**A table of minimum direct gaps for crystals that contain gallium**

Here we look at 16 crystals that contain gallium. Their minimum direct gaps, as listed below, are results of calculations with WC, performed in ABINIT. These calculations start from crystal structures that had been relaxed with PBEsol. The mean atomic mass is included for comparison. It is fixed by the formula and is not a computed result.

```
crystal     structure  mean atomic mass (u)  minimum direct gap (eV)
GaHO2          Pmn2_1                  25.7                      3.4
Sc2AlGaO6          Cm                  28.3                      3.9
MgScGaO4          R3m                  29.0                      3.3
ScGaO3           C2/m                  32.5                      3.4
YAl2GaN4        P-42m                  33.6                      2.5
Ga2O3            R-3c                  37.5                      2.9
ScGa2InO6        P3m1                  39.5                      1.9
GaAlP2           P3m1                  39.7                      1.5
GaAlP2          P-4m2                  39.7                      1.5
Y2ScGaN4         P4mm                  43.6                      0.3
Sc2GaBiO6          Cm                  46.5                      2.4
AlGaIn2S5O         Cm                  50.3                      0.7
GaInN2           C2/m                  53.1                      0.5
AlGa3As2P2         Cm                  56.0                      1.0
Lu2AlGaS5O         Cm                  62.3                      0.9
Ga5CuSe8        P-42m                  74.6                      0.5
```

Among these crystals, the minimum direct gap is largest for Sc2AlGaO6 and smallest for Y2ScGaN4, with values of 3.9 eV and 0.3 eV respectively. Broadly speaking, the minimum direct gap decreases as the mean atomic mass increases in this set, so that a higher mean atomic mass generally means a smaller minimum direct gap.

The tendency does not hold for every pair. Compare AlGa3As2P2 and Y2ScGaN4: AlGa3As2P2 has the higher mean atomic mass (56.0 u against 43.6 u), while its minimum direct gap is larger (1.0 eV against 0.3 eV). If we separate the 9 crystals that contain oxygen from the rest, we find an average minimum direct gap of 2.5 eV for this group and 1.1 eV for the remaining crystals.

A word of caution is in order. Calculations like these do not reveal whether all of these crystals can be made, and some are known only on paper.